In this round I calculated band gap, ionisation energy and electron affinity for 14 films that contain silicon using VASP 6.6.1 with PBE+D3(BJ), and I list the values here. The crystal structures used here had already been relaxed with PBEsol before I ran these calculations.

| crystal | crystal structure | film | band gap (eV) | ionisation energy (eV) | electron affinity (eV) |
|---|---|---|---|---|---|
| SiGeSn(001) | C2/m | 16.0 Å, H-capped | 0.6 | 4.6 | 3.971 |
| SiSn3(11-20) | P3m1 | 8.8 Å, H-capped | 1.2 | 4.7 | 3.504 |
| SnGeSiC(11-20) | P3m1 | 3.7 Å | 0.7 | 4.8 | 4.006 |
| SiC(10-10) | P6_3mc | 10.7 Å, H-capped | 2.6 | 5.0 | 2.434 |
| SiGeAs2O(010) | Cc | 12.7 Å | 0.9 | 5.2 | 4.294 |
| Si15Sb2N18(0001) | – | 7 Å, Sb at the surface | 1.5 | 5.2 | 3.727 |
| Si15As2N18(0001) | – | 7 Å, As at the surface | 1.1 | 5.3 | 4.166 |
| Si2GeN4(010) | P2_1/m | 5.9 Å | 1.7 | 6.2 | 4.474 |
| Si3N4(0001) | P6_3/m | 5.8 Å | 2.3 | 6.2 | 3.906 |
| Si2N2O(010) | Cmc2_1 | 11.0 Å | 3.1 | 6.6 | 3.423 |
| SiGeN2O(100) | P2_1 | 4.8 Å | 2.7 | 6.9 | 4.219 |
| SiO2(100) | Pna2_1 | 12.7 Å | 2.4 | 6.9 | 4.500 |
| Al2SiGeO7(010) | Cm | 11.8 Å | 2.9 | 7.1 | 4.161 |
| SiGeO4(001) | C2 | 6.3 Å | 2.9 | 8.1 | 5.196 |

Broadly, a crystal with a higher ionisation energy also has a larger band gap in these results. The trend fails for Si15As2N18(0001) and SiC(10-10). Si15As2N18(0001) leads in ionisation energy, 5.3 eV to 5.0 eV, and yet its band gap of 1.1 eV is smaller than the 2.6 eV of SiC(10-10). Of the crystals in the table, Si2N2O(010) has the largest band gap (3.1 eV) and SiGeSn(001) the smallest band gap (0.6 eV). For the 3 entries that contain tin, I get a mean band gap of 0.8 eV. The other crystals give a mean of 2.2 eV.